### Computed longitudinal speed of sound, elastic constant C11, elastic constant C12 and Debye temperature, crystals of three elements

For 18 crystals of three elements, the table shows longitudinal speed of sound, elastic constant C11, elastic constant C12 and Debye temperature. These are results of SevenNet-0 calculations run in SevenNet 0.13.0.

| crystal | structure | longitudinal speed of sound (km/s) | C11 (GPa) | C12 (GPa) | elastic Debye temperature (K) |
|---|---|---|---|---|---|
| LiI3O8 | P-4 | 2.60 | 29 | 17.85 | 185 |
| In8Ag3Au | Pm-3m | 2.59 | 52 | 38.45 | 111 |
| CaCuSe2 | P4/mmm | 3.65 | 107 | 62.55 | 171 |
| YPtBi | P4_2/mmc | 3.41 | 109 | 86.36 | 162 |
| Ti4TeSe3 | P-6m2 | 4.79 | 112 | 46.20 | 335 |
| TiAl2Ag | P4/mmm | 4.81 | 114 | 63.60 | 289 |
| ThCo2H2 | P6/mmm | 4.01 | 164 | 121.18 | 225 |
| CuScO2 | R-3m | 6.48 | 181 | 72.57 | 440 |
| Hf3Ge3N8 | R3 | 5.29 | 199 | 117.68 | 325 |
| TaCo2Ag | P4/mmm | 4.31 | 216 | 116.03 | 261 |
| LaAlO3 | R-3c | 6.30 | 259 | 164.11 | 459 |
| Fe5Ni2Pt3 | P4/mmm | 4.66 | 280 | 133.81 | 315 |
| Fe2NiPt | P3m1 | 4.92 | 293 | 233.13 | 279 |
| Hf2Co12P7 | P-6 | 5.84 | 295 | 184.71 | 384 |
| Si2Sb2O7 | Fd-3m | 7.58 | 339 | 179.69 | 542 |
| TaNbC2 | P-6m2 | 6.23 | 393 | 145.83 | 472 |
| Hf4WC5 | R-3m | 5.73 | 433 | 178.65 | 442 |
| Zr3VC4 | Pm-3m | 8.36 | 515 | 111.45 | 685 |

The lowest elastic constant C11 is that of LiI3O8, 29 GPa. The highest is that of Zr3VC4, 515 GPa. Crystals with a higher Debye temperature mostly have a higher elastic constant C11 as well. Not every pair follows the tendency. Ti4TeSe3 has a higher Debye temperature than TaCo2Ag (335 K and 261 K), but its elastic constant C11 is lower (112 GPa and 216 GPa). A further exception is CuScO2 against Fe2NiPt. Its Debye temperature is higher, 440 K to 279 K, but its elastic constant C11, 181 GPa, is lower than the 293 GPa of Fe2NiPt. Mean elastic constant C11: 447 GPa for the 3 crystals that contain carbon, 183 GPa for the rest.